## Table of computed formation energy and maximum atomic spin moment for crystals that contain tantalum

Below we give the formation energy and maximum atomic spin moment for 9 crystals that contain tantalum, as calculated with PBE+U in VASP.

```
crystal             formation energy (eV/atom)  max. spin moment of an atom (μB)
Ta2Ni4O9 (P-3c1)                        -2.232                               1.8
Ta2CoPb3O9 (Cmm2)                       -2.322                               2.7
Rb2EuTa2O7 (Cmcm)                       -3.120                               6.7
ZrTa2NiO8 (P2)                          -3.148                               1.8
ZrTa2CoO8 (P2)                          -3.160                               2.8
Eu3Ta2MnO9 (P-3m1)                      -3.243                               6.7
TaMnF7 (P2_1/m)                         -3.378                               4.7
Eu5Ta4O15 (P-3m1)                       -3.441                               6.7
GdTa3O9 (P2_1/m)                        -3.516                               6.8
```

With -2.232 eV/atom, Ta2Ni4O9 reaches the highest formation energy of the set. GdTa3O9 marks the other end with -3.516 eV/atom. A larger maximum atomic spin moment mostly goes with a lower formation energy in this set. The trend does not hold for Rb2EuTa2O7 and ZrTa2CoO8. Although the maximum atomic spin moment of Rb2EuTa2O7 is larger (6.7 μB against 2.8 μB), its formation energy is higher (-3.120 eV/atom against -3.160 eV/atom).